Volume per atom, density and formation energy of crystals that contain selenium

This memo covers 10 crystals that contain selenium. Their volume per atom, density and formation energy come from PBE calculations run in VASP 6.6.1 and are given in the table that follows. Unlike the other columns, the mean atomic mass needs no calculation, since the formula alone determines it.

```
crystal      structure  volume per atom (Å³)  density (g/cm³)  formation energy (eV/atom)  mean atomic mass (u)
Cd2Hg3Te4Se         Cm                35.293              6.7                      -0.293                 141.6
TaBiSe4           C2/c                32.777              6.0                      -0.480                 117.6
YSbSe3            Immm                27.526              5.4                      -0.793                  89.5
In2Ag2Se3S          C2                27.948              5.3                      -0.425                  89.3
NbSbSe4           Cmmm                27.457              5.3                      -0.314                  88.4
Cd3Se2S             Cm                28.525              5.1                      -0.621                  87.9
ZnCd2Se2S           Cm                26.343              5.0                      -0.654                  80.0
Co2CuSe4        spinel                18.011              6.5                      -0.318                  71.0
Mg4Te2SeS         Imm2                23.234              4.1                      -1.003                  57.9
Na3PSe3          P2_13                25.695              3.1                      -0.789                  48.1
```

In most rows, a higher mean atomic mass is paired with a higher density. Treat this as a tendency, not a rule. A counterexample: In2Ag2Se3S (mean atomic mass 89.3 u, density 5.3 g/cm³) and Co2CuSe4 (mean atomic mass 71.0 u, density 6.5 g/cm³). The mean atomic mass of In2Ag2Se3S is higher, yet its density is lower. In2Ag2Se3S is the less dense of the two even though its atoms are heavier. The reason is that they take up more room: the volume per atom is 27.948 Å³ for In2Ag2Se3S against 18.011 Å³ for Co2CuSe4. Density is mean atomic mass divided by volume per atom, so the extra volume more than cancels the extra mass. The highest density in the table belongs to Cd2Hg3Te4Se, and the lowest density belongs to Na3PSe3.